# Zinc-doped crystals: calculated maximum gap near the Fermi level and substitution energy

For 19 zinc-doped crystals, the maximum gap near the Fermi level and substitution energy given in the table were obtained from PBEsol calculations performed with VASP.

<table>
<tr><th>crystal</th><th>crystal structure</th><th>defect</th><th>max. gap near the Fermi level (eV)</th><th>substitution energy (eV)</th></tr>
<tr><td>MgO</td><td>rock salt</td><td>Zn-doped, cell of 32 atoms</td><td>4.21</td><td>2.84</td></tr>
<tr><td>Sc3In2N5</td><td>C2/m</td><td>Zn-doped, cell of 30 atoms</td><td>1.18</td><td>1.00</td></tr>
<tr><td>AlInP2</td><td>I-42d</td><td>Zn-doped, cell of 32 atoms</td><td>1.59</td><td>0.82</td></tr>
<tr><td>SiC</td><td>wurtzite</td><td>Zn-doped, cell of 36 atoms</td><td>1.95</td><td>4.38</td></tr>
<tr><td>ZrO2</td><td>P4_2/nmc</td><td>Zn-doped, cell of 24 atoms</td><td>3.78</td><td>10.43</td></tr>
<tr><td>Ga2HgTe4</td><td>I-4</td><td>Zn-doped, cell of 35 atoms</td><td>0.73</td><td>0.50</td></tr>
<tr><td>BaLiF3</td><td>cubic perovskite</td><td>Zn-doped, cell of 40 atoms</td><td>6.36</td><td>5.94</td></tr>
<tr><td>AlSb</td><td>zinc blende</td><td>Zn-doped, cell of 32 atoms</td><td>1.10</td><td>0.52</td></tr>
<tr><td>ScAl2GaO6</td><td>R3</td><td>Zn-doped, cell of 40 atoms</td><td>4.28</td><td>5.80</td></tr>
<tr><td>LiCl</td><td>R-3m</td><td>Zn-doped, +1% biaxial strain in the (111) plane, cell of 32 atoms</td><td>3.68</td><td>3.92</td></tr>
<tr><td>MgCdTe2</td><td>R3m</td><td>Zn-doped, −2% biaxial strain in the (0001) plane, cell of 28 atoms</td><td>1.25</td><td>0.86</td></tr>
<tr><td>AlN</td><td>zinc blende</td><td>Zn-doped, cell of 54 atoms</td><td>2.87</td><td>4.50</td></tr>
<tr><td>AlGa3In2N6</td><td>P3m1</td><td>Zn-doped, cell of 48 atoms</td><td>0.59</td><td>0.54</td></tr>
<tr><td>LaAlO3</td><td>Imma</td><td>Zn-doped, cell of 40 atoms</td><td>3.60</td><td>6.47</td></tr>
<tr><td>InF3</td><td>R-3c</td><td>Zn-doped, cell of 32 atoms</td><td>3.66</td><td>3.88</td></tr>
<tr><td>GaInCu2O4</td><td>P-3m1</td><td>Zn-doped, cell of 32 atoms</td><td>0.79</td><td>0.65</td></tr>
<tr><td>Ga2TeS2</td><td>I4_1md</td><td>Zn-doped, cell of 30 atoms</td><td>1.87</td><td>0.91</td></tr>
<tr><td>GaInO3</td><td>R32</td><td>Zn-doped, cell of 40 atoms</td><td>1.61</td><td>2.15</td></tr>
<tr><td>AlInAsP</td><td>P3m1</td><td>Zn-doped, cell of 36 atoms</td><td>0.82</td><td>1.06</td></tr>
</table>

Among the crystals in the table, Zn-doped BaLiF3 has the largest maximum gap near the Fermi level (6.36 eV), whereas Zn-doped AlGa3In2N6 has the smallest (0.59 eV). In general, a larger maximum gap near the Fermi level goes along with a higher substitution energy in this set.

This trend does not hold for every pair, however. Of Zn-doped MgO and Zn-doped AlN, Zn-doped MgO has the larger maximum gap near the Fermi level (4.21 eV against 2.87 eV), yet its substitution energy (2.84 eV) is lower than that of Zn-doped AlN (4.50 eV). A mean maximum gap near the Fermi level of 1.46 eV is found for the 7 crystals that contain indium, against 2.97 eV for the remaining crystals. We treat the defects as neutral and give their energies for the exchange of atoms with the pure elements.